We calculate the volume per atom and maximum atomic spin moment of 10 crystals of space group Fm-3m with PBE in VASP, and the table below gives the results. We add the mean atomic mass from the formula. It is not a result of the calculations.

| crystal | volume per atom (Å³) | max. spin moment of an atom (μB) | mean atomic mass (u) |
|---|---|---|---|
| Ti6Ga16Ni7 | 14.47 | 0.00 | 62.5 |
| V6Ru16AsP6 | 13.64 | 0.00 | 75.3 |
| Zr6Be15Co8 | 11.44 | 0.00 | 39.8 |
| Ti3Co20B6 | 9.92 | 1.08 | 47.8 |
| In2Co21B6 | 10.20 | 1.75 | 52.8 |
| AlCo10Ni12C6 | 9.47 | 1.97 | 48.0 |
| Mn15Cr8B6 | 10.09 | 2.50 | 45.0 |
| Fe20Pd3As6 | 13.35 | 2.50 | 65.0 |
| Ba2TaFeO6 | 13.70 | 3.99 | 60.7 |
| HfMn2Ni20P6 | 11.73 | 4.00 | 56.8 |

AlCo10Ni12C6 gives the smallest volume per atom we find in this table, 9.47 Å³, while Ti6Ga16Ni7 gives the largest volume per atom, 14.47 Å³. The volume per atom tends to rise with the mean atomic mass: where the mean atomic mass is higher, the volume per atom is mostly larger too. AlCo10Ni12C6 and Zr6Be15Co8 go against this tendency: AlCo10Ni12C6 has the higher mean atomic mass (48.0 u against 39.8 u), yet its volume per atom is smaller, 9.47 Å³ against 11.44 Å³.

Because PBE usually gives slightly larger volumes than measured, its densities are slightly too low.